The table below lists the formation energy, mean nearest-neighbour distance and minimum direct gap of 10 crystals that contain silicon, as calculated with LDA in CP2K. It should be kept in mind that the mean atomic mass depends only on the formula and is not a computed result.

| crystal | structure | formation energy (eV/atom) | mean nearest-neighbour distance (Å) | minimum direct gap (eV) | mean atomic mass (u) |
|---|---|---|---|---|---|
| Si3Sb4O12 | I-43d | −2.165 | 1.717 | 3.85 | 40.2 |
| MgSiP2 | I-42d | −0.408 | 2.308 | 1.29 | 28.6 |
| Mg2TiSiO6 | R3 | −3.103 | 1.843 | 3.56 | 22.1 |
| SiO2 | R32 | −2.961 | 1.609 | 7.24 | 20.0 |
| SiS2 | Ibam | −0.748 | 2.123 | 2.68 | 30.7 |
| Si2C3 | R3m | 0.424 | 1.719 | 1.99 | 18.4 |
| SiGe | P-6m2 | 0.028 | 2.356 | 0.66 | 50.4 |
| SnSiO3 | Amm2 | −1.378 | 1.869 | 2.22 | 39.0 |
| SiGe7 | P-43m | 0.005 | 2.397 | 0.58 | 67.1 |
| Si7Sn | Pmm2 | 0.060 | 2.357 | 0.38 | 39.4 |

The mean nearest-neighbour distance and the minimum direct gap are seen to move in opposite directions in most cases, so that crystals with a larger mean nearest-neighbour distance tend to show a smaller minimum direct gap. Exceptions do occur. For SiS2, a mean nearest-neighbour distance of 2.123 Å is found together with a minimum direct gap of 2.68 eV, and for Si2C3, a mean nearest-neighbour distance of 1.719 Å together with a minimum direct gap of 1.99 eV. Thus SiS2 has the larger mean nearest-neighbour distance, but its minimum direct gap is larger. If the crystals that contain oxygen are taken separately, 4 in number, their mean minimum direct gap is found to be 4.22 eV, compared with 1.26 eV for the remainder.